We calculated the volume per atom, density and minimum direct gap of 14 crystals that contain aluminium with HISS, running the calculations in the unnamed plane-wave code. The table gathers the results. The mean atomic mass was not calculated in the usual sense. You can get it from the formula alone.

```
crystal      structure  volume per atom (Å³)  mean atomic mass (u)  density (g/cm³)  minimum direct gap (eV)
AlCuS2           I-42d                  18.5                    39             3.46                     3.70
AlCu2BS4           I-4                  16.2                    37             3.75                     3.49
Al2O3             R-3c                   8.4                    20             4.05                     9.66
Al2Ga4As3P3       P3m1                  21.3                    54             4.23                     2.23
ZnAl2Se4         I-42m                  23.8                    62             4.34                     3.62
Al2Ga4Sb3P3       P3m1                  24.2                    66             4.52                     0.53
Li3AlGa2O6       P-31m                   8.6                    24             4.55                     8.08
Al3InN4           Pmm2                  11.3                    31             4.62                     4.27
Al3InSb4          Pmm2                  30.2                    85             4.69                     1.91
ZnAlCuSe3           Cm                  22.1                    65             4.92                     2.34
AlGaIn2Se4       I-42m                  25.9                    80             5.14                     0.49
Sc2Al2InN5        C2/m                  10.2                    33             5.33                     3.87
Al2Ru             Fddd                  13.5                    52             6.38                     1.91
AlIn3N4          P-43m                  13.7                    53             6.46                     2.38
```

Sort the rows by mean atomic mass and the volume per atom mostly climbs along with it, so a higher mean atomic mass usually means a larger volume per atom. Al2Ru and AlCu2BS4 run against this tendency. Al2Ru has the higher mean atomic mass of the two (52 u and 37 u), while its volume per atom is smaller (13.5 Å³ and 16.2 Å³). We can also point to AlIn3N4 and AlCuS2 as an exception. The values of mean atomic mass are 53 u and 39 u, so AlIn3N4 has the higher mean atomic mass. Its volume per atom, though, is smaller than that of AlCuS2, with 13.7 Å³ against 18.5 Å³. Start by finding the ends of the range. Al3InSb4 has the largest volume per atom in the table, 30.2 Å³, and Al2O3 has the smallest volume per atom, 8.4 Å³. Averaged over the 3 crystals that contain selenium, the volume per atom is 23.9 Å³, compared with 16.0 Å³ for the remaining crystals.